# Crystals of space group I4/mmm that contain oxygen: band gaps

This entry holds the band gaps of 15 crystals of space group I4/mmm that contain oxygen, as calculated with PBEsol in FLEUR. These calculations start from structures relaxed earlier with r2SCAN. The mean atomic masses were worked out from the formulas alone.

```
crystal,band gap (eV),mean atomic mass (u)
Bi2SeO2,0.4,105.79
PdPb3O4,0.0,99.00
CsAgO,1.4,85.59
Ba2SrHf4PbO12,3.8,73.77
Sb2SeO2,0.0,70.90
RbAgO,1.4,69.78
K2HgO2,2.2,62.16
Ba2GeO4,2.5,58.76
Zr2Hf3O10,3.3,58.53
As2SeO2,0.0,52.16
Al2TeO2,0.0,42.71
Sr2VO4,0.0,41.45
Zr3NbO8,0.0,41.21
Sr2SiO4,4.1,38.19
Ca2SiO4,4.2,24.61
```

Across these crystals, the mean atomic mass does not follow the band gap in any obvious way. For the 3 entries that contain selenium, the mean band gap is 0.1 eV. The remaining entries give 1.9 eV.